**Mean nearest-neighbour distance and surface energy of films with (110) faces**

The mean nearest-neighbour distance and surface energy given below for 10 films with (110) faces come from calculations with PET-OMat-S in UPET.

| crystal | crystal structure | film | mean nearest-neighbour distance (Å) | surface energy (J/m²) |
|---|---|---|---|---|
| MnAu4(110) | I4/m | 13.6 Å | 2.8113 | 0.996 |
| NiRuGe2(110) | P4/mmm | 8.5 Å | 2.5261 | 0.675 |
| Fe2CoPd(110) | P4/mmm | 3.9 Å | 2.4364 | 1.966 |
| AlGaNiPd(110) | P4mm | 8.3 Å | 2.5019 | 1.093 |
| W(110) | bcc | 11.2 Å | 2.6985 | 3.157 |
| VNiPt(110) | Imm2 | 10.8 Å | 2.5382 | 2.047 |
| ScNiSb(110) | half-Heusler | 8.5 Å | 2.5438 | 1.330 |
| ZrTaSi4(110) | F222 | 4.3 Å | 2.5208 | 1.572 |
| ScAg(110) | CsCl type | 12.0 Å | 2.9006 | 1.027 |
| W3Mo2(110) | I4/mmm | 4.4 Å | 2.5801 | 2.883 |

At one end of the range sits ScAg(110), whose mean nearest-neighbour distance is 2.9006 Å, and at the other end sits Fe2CoPd(110), with 2.4364 Å. Across this set, knowing the mean nearest-neighbour distance of a crystal says little about its surface energy.